Given below are mean nearest-neighbour distance and elastic constant C44 of 10 crystals that contain antimony, as calculated with PBEsol using the unnamed plane-wave code.

```
crystal	structure	mean nearest-neighbour distance (Å)	C44 (GPa)
Al3Sb	I4/mmm	2.9270	3.64
Cd2SbCl	R3m	2.7447	5.44
K2ZrSb2S6	P-3	2.6789	11.81
KGeSb	P6_3mc	2.9527	15.12
Al2InSbP2	P3m1	2.4301	28.63
AlGaSbP	R3m	2.4370	31.92
In5Sb2P3	I-4m2	2.6214	32.47
Ga4GeSb2Se	I-42m	2.5130	38.53
Hf2AlPt2Sb	I-42d	2.6560	78.05
B5SbAsP3	R3m	1.9938	114.20
```

A larger mean nearest-neighbour distance mostly goes with a lower elastic constant C44 here. Compare Hf2AlPt2Sb (mean nearest-neighbour distance 2.6560 Å, elastic constant C44 78.05 GPa) with Al2InSbP2 (mean nearest-neighbour distance 2.4301 Å, elastic constant C44 28.63 GPa). Hf2AlPt2Sb has the larger mean nearest-neighbour distance, yet the higher elastic constant C44. Of all entries, KGeSb has the largest mean nearest-neighbour distance (2.9527 Å) and B5SbAsP3 the smallest (1.9938 Å). K2ZrSb2S6 and Hf2AlPt2Sb have nearly the same mean nearest-neighbour distance (2.6789 Å and 2.6560 Å), but their elastic constant C44 differs clearly: 11.81 GPa against 78.05 GPa.